**Table of electron affinity, minimum direct gap and ionisation energy: films with (010) faces**

The table gives electron affinity, minimum direct gap and ionisation energy for 8 films with (010) faces, calculated with HSE06@PBE in GPAW. All calculations use structures relaxed with PBE.

```
crystal         crystal structure              film  electron affinity (eV)  minimum direct gap (eV)  ionisation energy (eV)
NbBiO4(010)                  P2/c             5.7 Å                    3.86                     4.30                   8.115
Ga2SiGeO7(010)                 Cm             8.1 Å                    5.17                     3.67                   8.711
HfGeO4(010)                  Cmmm            13.4 Å                    5.67                     3.03                   8.699
InAlN2(010)                Pmc2_1            17.4 Å                    3.97                     2.11                   5.953
TaNO(010)                  P2_1/c            10.1 Å                    2.26                     1.75                   4.011
Ga6As5P(010)                   Cm            18.2 Å                    3.82                     1.46                   5.277
Si7Ge(010)                   Cmm2  14.2 Å, H-capped                    3.69                     1.34                   4.746
Cs6InAs3(010)              P2_1/m            12.9 Å                    1.47                     0.75                   2.193
```

Of all entries, Ga2SiGeO7(010) has the highest ionisation energy (8.711 eV) and Cs6InAs3(010) the lowest (2.193 eV). As a rule, though not in every case, the crystals with a larger electron affinity also have a higher ionisation energy. HfGeO4(010) and Ga2SiGeO7(010) go against this tendency. The electron affinity of HfGeO4(010) is 5.67 eV and that of Ga2SiGeO7(010) is 5.17 eV, but the ionisation energy of HfGeO4(010), 8.699 eV, is lower than that of Ga2SiGeO7(010), 8.711 eV.